# Crystals that contain gallium and their effective electron mass, band gap and effective hole mass

Using VASP at the r2SCAN level, we obtain the effective electron mass, band gap and effective hole mass for 14 crystals that contain gallium. The table below summarizes them.

| crystal | electron mass (mₑ) | band gap (eV) | hole mass (mₑ) |
|---|---|---|---|
| MgZnGa4O8 (F-43m) | 0.28 | 3.544 | 2.43 |
| BaHfGa2O6 (P4/mmm) | 0.61 | 2.267 | 1.21 |
| MgZn2GaInO6 (Pm) | 0.24 | 1.382 | 1.01 |
| Ga3InN4 (I-42m) | 0.13 | 1.356 | 0.31 |
| Sc6GaInN8 (C2) | 0.45 | 1.261 | 0.59 |
| Al5GaSb4As2 (Pm) | 0.25 | 1.253 | 0.20 |
| YSc2GaN4 (I4/mmm) | 0.34 | 0.912 | 0.42 |
| Sc4GaN5 (R-3m) | 0.34 | 0.747 | 0.64 |
| Sc6Al3GaN10 (Amm2) | 0.27 | 0.728 | 0.34 |
| Al2GaB3P6 (P3m1) | 0.40 | 0.690 | 0.37 |
| SrTiGaIr (F-43m) | 0.94 | 0.609 | 0.48 |
| GaIn3Te2Se2 (C2) | 0.51 | 0.500 | 0.39 |
| AlGa3Sb4 (P3m1) | 0.05 | 0.427 | 0.10 |
| Ga6Sb4AsP (Cm) | 0.04 | 0.418 | 0.08 |

On the whole, the effective hole mass grows with the band gap, although the trend admits exceptions. Compare Ga3InN4 with SrTiGaIr. The band gap of Ga3InN4 is larger (1.356 eV against 0.609 eV), while its effective hole mass is smaller (0.31 mₑ against 0.48 mₑ). A mean band gap of 2.398 eV characterizes the 3 crystals that contain oxygen, compared with 0.809 eV for the others.